Each of the 10 germanium-doped crystals in the table has its maximum gap near the Fermi level and substitution energy listed, as calculated with PBE in ABINIT 10.8.3.

```
crystal    crystal structure                                                                 defect  max. gap near the Fermi level (eV)  substitution energy (eV)
AlBN2                   P3m1                                             Ge-doped, cell of 36 atoms                               3.276                      5.07
Al5GaN6                   Cm                                             Ge-doped, cell of 24 atoms                               2.823                      4.66
YAl4GaN6                  Cm                                             Ge-doped, cell of 24 atoms                               1.948                      3.97
ZrHfSi2O8                I-4                                             Ge-doped, cell of 24 atoms                               4.230                      3.16
AlGa4B3N8               Pmm2                                             Ge-doped, cell of 32 atoms                               2.567                      2.57
Si3N4                 P6_3/m                                             Ge-doped, cell of 28 atoms                               4.002                      2.50
Al4C3                   C2/m  Ge-doped, +1.2% biaxial strain in the (11-20) plane, cell of 28 atoms                               1.150                      2.38
Al2PN                   P3m1                                             Ge-doped, cell of 36 atoms                               0.277                      2.17
Zr3Si3N8                  R3                                             Ge-doped, cell of 28 atoms                               1.863                      1.79
GaP              zinc blende                                             Ge-doped, cell of 32 atoms                               1.037                      1.66
```

The maximum gap near the Fermi level and the substitution energy tend to rise together: a larger maximum gap near the Fermi level usually comes with a higher substitution energy. The tendency does not hold for Ge-doped Si3N4 and Ge-doped YAl4GaN6. The maximum gap near the Fermi level of Ge-doped Si3N4 is larger, at 4.002 eV against 1.948 eV, but its substitution energy is lower: 2.50 eV against 3.97 eV.

Here the defects carry no charge, and their energies refer to exchange of atoms with the pure elements.